Computed longitudinal speed of sound and maximum zone-centre phonon frequency without LO shift for crystals that contain tungsten

We used UPET with PET-OMAD-S to calculate the longitudinal speed of sound and maximum zone-centre phonon frequency without LO shift of 17 crystals that contain tungsten. The table shows the values.

| crystal | structure | longitudinal speed of sound (km/s) | max. phonon at Γ, no LO shift (cm⁻¹) |
|---|---|---|---|
| WPbSe4 | I4_1/a | 2.663 | 299 |
| TaAgW3 | Cm | 4.442 | 190 |
| WMo6 | C2/m | 5.795 | 250 |
| W3Ge4 | I4/mmm | 5.291 | 255 |
| WSiGe | Cmmm | 6.037 | 384 |
| WMoGe2 | P2_1 | 5.471 | 303 |
| TaW2CN2 | Amm2 | 6.194 | 651 |
| Nb2W3 | I4/mmm | 4.750 | 235 |
| ZrHfW2Mo2 | Imm2 | 4.652 | 307 |
| Ta2W2Si5Ge3 | Pm | 5.910 | 356 |
| TiWN | P4/nmm | 5.485 | 552 |
| HfWO4 | P2_1 | 5.944 | 741 |
| WSiC2 | R3m | 6.310 | 770 |
| W2MoSi5Ge | Cm | 6.771 | 407 |
| Ti3W3Si4 | Amm2 | 6.116 | 487 |
| AlWN2 | P3m1 | 6.470 | 844 |
| TaWC | P3m1 | 5.187 | 669 |

Of all entries, W2MoSi5Ge has the highest longitudinal speed of sound (6.771 km/s). WPbSe4 has the lowest (2.663 km/s). There is a tendency for the maximum zone-centre phonon frequency without LO shift to increase with the longitudinal speed of sound. The tendency does not hold for WSiGe and TaWC. Although the longitudinal speed of sound of WSiGe is higher (6.037 km/s against 5.187 km/s), its maximum zone-centre phonon frequency without LO shift is lower (384 cm⁻¹ against 669 cm⁻¹). For the 5 crystals that contain silicon, the mean longitudinal speed of sound is 6.229 km/s, against 5.195 km/s for the rest. With almost equal longitudinal speeds of sound (6.037 km/s and 5.944 km/s), WSiGe and HfWO4 still differ in maximum zone-centre phonon frequency without LO shift: 384 cm⁻¹ against 741 cm⁻¹.